Phosphorus-doped crystals and their change in volume per atom, maximum gap near the Fermi level, substitution energy and distance to the site's neighbours

I ran r2SCAN calculations in the unnamed code for 16 phosphorus-doped crystals. The table gives their change in volume per atom, maximum gap near the Fermi level, substitution energy and distance to the site's neighbours.

| crystal | crystal structure | defect | change in volume (%) | max. gap near the Fermi level (eV) | substitution energy (eV) | mean distance to neighbours (Å) |
|---|---|---|---|---|---|---|
| SnO2 | Pa-3 | P-doped, cell of 24 atoms | 8.2 | 0.684 | 6.191 | 2.17 |
| InHO2 | Pmn2_1 | P-doped, cell of 32 atoms | 7.1 | 1.022 | 6.069 | 1.93 |
| LiNbO3 | R-3 | P-doped, cell of 40 atoms | 6.9 | 1.281 | 6.696 | 2.58 |
| SrBi2O6 | P-31m | P-doped, cell of 27 atoms | 6.4 | 0.596 | 1.942 | 2.15 |
| ZnAl2O4 | spinel | P-doped, cell of 28 atoms | 5.7 | 2.234 | 8.933 | 2.26 |
| Ga3InO6 | Cm | P-doped, cell of 30 atoms | 5.5 | 1.375 | 5.290 | 2.28 |
| ZnGaNO | Pca2_1 | P-doped, cell of 32 atoms | 3.9 | 1.522 | 1.679 | 2.23 |
| InAlN2 | Cm | P-doped, cell of 32 atoms | 3.9 | 0.511 | 2.204 | 2.32 |
| ZnO | rock salt | P-doped, cell of 54 atoms | 2.7 | 0.691 | 6.079 | 2.30 |
| GeO2 | P4_2/mnm | P-doped, cell of 48 atoms | 0.3 | 2.249 | 1.915 | 1.75 |
| Mg2Zn2HgSe5 | I-4m2 | P-doped, cell of 50 atoms | −0.3 | 1.396 | 3.173 | 2.47 |
| InAs | zinc blende | P-doped, cell of 32 atoms | −0.4 | 0.359 | 2.623 | 2.54 |
| PbS | rock salt | P-doped, cell of 32 atoms | −0.8 | 0.452 | 2.027 | 2.92 |
| PbSe | rock salt | P-doped, cell of 32 atoms | −1.3 | 0.475 | 2.046 | 2.96 |
| ZrPdSn | half-Heusler | P-doped, cell of 24 atoms | −1.8 | 0.575 | 0.576 | 2.65 |
| Cd5Hg2Te6Se | Imm2 | P-doped, cell of 28 atoms | −2.6 | 0.562 | 1.531 | 2.51 |

Crystals with a higher substitution energy mostly have a larger change in volume per atom as well. It is a tendency, not a strict rule. P-doped ZnO and P-doped SrBi2O6 go against this. P-doped ZnO has the higher substitution energy, 6.079 eV against 1.942 eV. Yet its change in volume per atom is smaller, 2.7 % against 6.4 %. Similar substitution energy doesn't mean similar change in volume per atom here. P-doped SrBi2O6 and P-doped GeO2 have 1.942 eV and 1.915 eV for the first, and 6.4 % and 0.3 % for the second.